### Crystals that contain sulfur: effective hole mass and band gap

The table below lists the effective hole mass and band gap of 9 crystals that contain sulfur, all calculated with PBE in SIESTA. The structures used here come from an earlier relaxation with PBE+D3(BJ).

| crystal | structure | hole mass (mₑ) | band gap (eV) |
|---|---|---|---|
| HfPt2S6 | C2/m | 1.09 | 0.77 |
| PtSnS4 | P3m1 | 1.04 | 0.73 |
| WMoSe2S2 | Pm | 0.75 | 0.78 |
| WMoSe2S2 | P-6m2 | 0.74 | 0.84 |
| W2MoSe2S4 | Cm | 0.70 | 0.84 |
| W2Mo2SeS7 | Cm | 0.69 | 0.80 |
| W3MoS8 | Imm2 | 0.64 | 0.85 |
| Sn3SeS5 | P3m1 | 0.60 | 0.84 |
| MgPbSeS | P-6m2 | 0.55 | 1.00 |

- A larger effective hole mass mostly goes with a smaller band gap in this table, although the trend is not strict.
- Not all crystals follow this pattern. The effective hole mass is larger for WMoSe2S2 (P-6m2) (0.74 mₑ) than for W2Mo2SeS7 (0.69 mₑ), whereas the band gap of WMoSe2S2 (P-6m2) (0.84 eV) is larger than that of W2Mo2SeS7 (0.80 eV).
- On average, the band gap is 0.85 eV for the 6 crystals that contain selenium and 0.78 eV for the rest.

Band gaps from PBE are typically smaller than measured band gaps.